We calculate the band gap, electron affinity, surface energy relative to the bulk and H2 and ionisation energy of 11 films with (11-20) faces that contain germanium with PBE in VASP 6.6.1, and the following table reports the results.

```
crystal	crystal structure	film	band gap (eV)	electron affinity (eV)	surface energy against bulk and H2 (J/m²)	ionisation energy (eV)
SiGe3(11-20)	P3m1	12.0 Å, H-capped	0.89	3.6	0.28	4.447
SiGe5(11-20)	P3m1	8.1 Å, H-capped	1.03	3.5	0.27	4.526
Ge2Sn(11-20)	P-3m1	8.6 Å, H-capped	0.67	3.9	0.35	4.548
Si3Ge2Sn(11-20)	P3m1	8.1 Å, H-capped	1.17	3.4	0.12	4.599
SiGe3Sn2(11-20)	P3m1	6.4 Å, H-capped	1.04	3.7	0.27	4.698
Si3Ge(11-20)	R3m	7.8 Å, H-capped	1.22	3.5	0.17	4.706
SiGe2Sn(11-20)	R3m	6.3 Å, H-capped	1.19	3.5	0.23	4.734
Ge(11-20)	P6_3/mmc	6.1 Å, H-capped	1.88	3.1	0.32	4.975
SiGeSn2(11-20)	P3m1	6.4 Å, H-capped	1.54	3.5	0.16	4.998
Ge3Sn(11-20)	P3m1	4.2 Å, H-capped	2.41	2.9	0.31	5.360
SiGe(11-20)	wurtzite	3.9 Å, H-capped	2.95	2.6	0.20	5.532
```

The table shows a general tendency for the band gap to rise as the ionisation energy rises. One exception concerns Ge2Sn(11-20) and SiGe3(11-20): Ge2Sn(11-20) has the higher ionisation energy, 4.548 eV compared with 4.447 eV, but its band gap, 0.67 eV, is smaller than the 0.89 eV of SiGe3(11-20). Among these crystals, SiGe(11-20) has the highest ionisation energy, 5.532 eV, and SiGe3(11-20) the lowest, 4.447 eV.